Calculated with SCAN+rVV10 in VASP 6.6.1, the volume per atom, density and formation energy of 10 crystals that contain gallium are summarized in the following table. The mean atomic mass is not a calculated quantity but follows directly from the chemical formula.

| crystal | volume per atom (Å³) | mean atomic mass (u) | density (g/cm³) | formation energy (eV/atom) |
|---|---|---|---|---|
| AlGaBP3 (P3m1) | 17.34 | 33.4 | 3.2 | -0.322 |
| Al2GaInP4 (P3m1) | 21.47 | 45.3 | 3.5 | -0.529 |
| LaYGa2O6 (R32) | 11.34 | 46.3 | 6.8 | -3.058 |
| GaBiTeO6 (P312) | 12.75 | 55.8 | 7.3 | -1.542 |
| Ga3AsP2 (I-4m2) | 20.88 | 57.7 | 4.6 | -0.413 |
| GaWBiO6 (P312) | 12.61 | 62.1 | 8.2 | -1.963 |
| Ga3InAs4 (P-43m) | 23.89 | 78.0 | 5.4 | -0.323 |
| GaIn3As4 (P-43m) | 26.50 | 89.2 | 5.6 | -0.297 |
| GaPd5P (P4/mmm) | 14.50 | 90.4 | 10.4 | -0.599 |
| GaAu5P (P4/mmm) | 17.15 | 155.1 | 15.0 | 0.076 |

There is a clear tendency for the density to be higher in crystals whose mean atomic mass is higher. For Ga3InAs4 and GaBiTeO6, the trend does not hold: the mean atomic mass is 78.0 u for Ga3InAs4 and 55.8 u for GaBiTeO6, whereas the density is 5.4 g/cm³ and 7.3 g/cm³, respectively, so the density of Ga3InAs4 is lower. Although its atoms are heavier, Ga3InAs4 is the less dense of the two because they take up more room: 23.89 Å³ per atom against 12.75 Å³ for GaBiTeO6. Since density is mean atomic mass over volume per atom, the larger volume outweighs the higher mass. In Ga3AsP2 and LaYGa2O6 we find one more exception: Ga3AsP2 has the higher mean atomic mass (57.7 u vs. 46.3 u), while its density is lower (4.6 g/cm³ vs. 6.8 g/cm³). Despite heavier atoms, Ga3AsP2 falls below LaYGa2O6 in density. Each atom of Ga3AsP2 occupies 20.88 Å³, compared with 11.34 Å³ in LaYGa2O6, and since density is mean atomic mass over volume per atom, this larger volume decides the comparison. For GaIn3As4 and GaPd5P, the mean atomic mass is nearly identical (89.2 u, 90.4 u), while the density differs clearly (5.6 g/cm³, 10.4 g/cm³).